Change in volume per atom and distance to the site's neighbours of point defects in crystals that contain lead

This section treats 12 point defects in crystals that contain lead. The table gives their change in volume per atom and distance to the site's neighbours, each computed with PBEsol in Quantum ESPRESSO.

```
crystal    crystal structure                                                                defect  change in volume (%)  mean distance to neighbours (Å)
CaPdPb                 P-62m                                                              16.7% Au                  1.29                            3.000
HfTiPb2O6               Pmm2                                                               8.33% F                  0.41                            2.080
SrYPb6                 Fm-3m                                            Sn-doped, cell of 32 atoms                 −0.34                            3.416
BaGe2PbO6             P4/mmm                                                              12.5% Al                 −0.42                            1.967
Ba2TiPbO6               P4mm                                            Al-doped, cell of 40 atoms                 −0.48                            1.885
Si2PbC3                 P3m1                                             P-doped, cell of 36 atoms                 −0.51                            1.874
PbTe               rock salt                                                              6.25% Sb                 −0.53                            3.124
Ni3Pb2S2                R-3m  Sb-doped, −1.5% biaxial strain in the (0001) plane, cell of 28 atoms                 −0.94                            2.630
Li2CdPb              Heusler                                            Au-doped, cell of 32 atoms                 −1.30                            2.795
PbF2                    Immm                      12.5% O, +1.6% biaxial strain in the (110) plane                 −1.72                            2.441
SnPbF4                C222_1                                            Al-doped, cell of 24 atoms                 −2.23                            1.706
PbS                rock salt                                            Mo-doped, cell of 32 atoms                 −2.38                            2.553
```

Among these crystals, Sn-doped SrYPb6 has the largest distance to the site's neighbours, 3.416 Å, and Al-doped SnPbF4 the smallest, 1.706 Å. Across the table, the distance to the site's neighbours and the change in volume per atom vary without a recognizable pattern. If we separate the 3 crystals that contain oxygen from the rest, their mean distance to the site's neighbours is 1.977 Å, against 2.615 Å for the remainder.